Band gaps of crystals that contain nitrogen

The band gaps shown here for 15 crystals that contain nitrogen were obtained by calculation, with r2SCAN+D3(BJ) as the method and GPAW as the program. The geometry of each crystal comes from an earlier relaxation with PBE+D3(BJ). Unlike the other columns, the mean atomic mass needs no calculation beyond the chemical formula.

```
crystal     structure  mean atomic mass (u)  band gap (eV)
Ga2PN           P-6m2                  46.1           0.00
BeGeN2          P-6m2                  27.4           0.00
ZnGeN2          P-6m2                  41.5           0.00
ZnSnN2          P-6m2                  53.0           0.00
Al2PN            Amm2                  24.7           0.00
Al5InAs3N3       P3m1                  43.0           0.00
InN           WC type                  64.4           0.00
BaSiN2           P3m1                  48.4           0.15
B2PN            P-6m2                  16.7           0.58
Al2PN           P-6m2                  24.7           0.76
SiGeN2           P3m1                  32.2           1.69
AlGa5N6         P-6m2                  38.3           1.87
AlB7N8          P-6m2                  13.4           2.99
LiH2N             I-4                   5.7           4.07
LiH2N            Fddd                   5.7           4.08
```

There is an inverse tendency here: a larger band gap usually comes with a lower mean atomic mass. One exception is BaSiN2 compared with BeGeN2. Although the band gap of BaSiN2 is larger, at 0.15 eV against 0.00 eV, its mean atomic mass of 48.4 u is higher than the 27.4 u of BeGeN2. A second exception concerns AlGa5N6 and Al2PN (Amm2). AlGa5N6 has the larger band gap, 1.87 eV against 0.00 eV, yet its mean atomic mass is higher than that of Al2PN (Amm2), 38.3 u against 24.7 u.